Computed density and mean nearest-neighbour distance of crystals that contain aluminium

Values of density and mean nearest-neighbour distance were calculated for 10 crystals that contain aluminium using SevenNet-0 in SevenNet and are tabulated here. Mean atomic masses are taken from the chemical formulas, not from the calculations.

```
crystal	density (g/cm³)	mean nearest-neighbour distance (Å)	mean atomic mass (u)
AlPO4 (P-42_1m)	4.1	1.735	20
Sc3Al2InN6 (Cm)	5.0	2.142	32
Al3AsP2 (Imm2)	2.8	2.395	36
Y2AlN3 (P6_3mc)	4.2	2.094	41
Ti6AlSn (P-6m2)	5.2	2.868	54
Al2Ga3As5 (R3m)	4.5	2.482	64
Al2CuIr (P6_3mc)	8.8	2.508	77
AlGaIn2As4 (P3m1)	4.9	2.546	78
Al3GaSb4 (P-43m)	4.4	2.697	80
AlIn3As4 (P-43m)	5.0	2.573	84
```

Ranked by mean nearest-neighbour distance, the crystals largely follow the same ranking in mean atomic mass, but the match is not exact. One exception is Ti6AlSn compared with AlGaIn2As4. Its mean nearest-neighbour distance of 2.868 Å exceeds the 2.546 Å of AlGaIn2As4, while its mean atomic mass of 54 u is lower than the 78 u of AlGaIn2As4.